The table covers 8 films that contain zinc. Each row gives the work function, mean nearest-neighbour distance, density of states near the Fermi level and surface energy as calculated with PBE in VASP.

\begin{tabular}{lrrrrrr}
\hline
crystal & crystal structure & film & work function (eV) & mean nearest-neighbour distance (Å) & DOS within 0.2 eV of the Fermi level (states/eV per atom) & surface energy (J/m²) \\
\hline
ZnCu4(110) & I4/m & 4.1 Å & 4.210 & 2.4808 & 0.3 & 1.56 \\
ZrNbZn2(010) & Amm2 & 6.3 Å & 3.592 & 2.6273 & 1.1 & 1.56 \\
ZnPt(110) & P4/mmm & 18.3 Å & 4.688 & 2.6772 & 0.3 & 1.53 \\
LaZnNi(10-10) & P-62m & 18.9 Å & 2.752 & 2.7310 & 0.8 & 1.13 \\
Mg2ZnPd(110) & Heusler & 9.1 Å & 3.845 & 2.7362 & 0.5 & 0.89 \\
ZnIn2(101) & I4/mcm & 10.9 Å & 3.970 & 2.8748 & 0.5 & 0.46 \\
Ca2ZnSn(010) & Amm2 & 8.7 Å & 3.060 & 2.9325 & 0.7 & 0.68 \\
LaZn(110) & CsCl type & 10.6 Å & 2.899 & 3.1639 & 1.0 & 0.77 \\
\hline
\end{tabular}

There is a tendency for the density of states near the Fermi level to be lower where the work function is larger. Compare ZrNbZn2(010) with LaZnNi(10-10): at 3.592 eV against 2.752 eV, the work function of ZrNbZn2(010) is larger, while its density of states near the Fermi level of 1.1 states/eV per atom is higher than the 0.8 states/eV per atom of LaZnNi(10-10).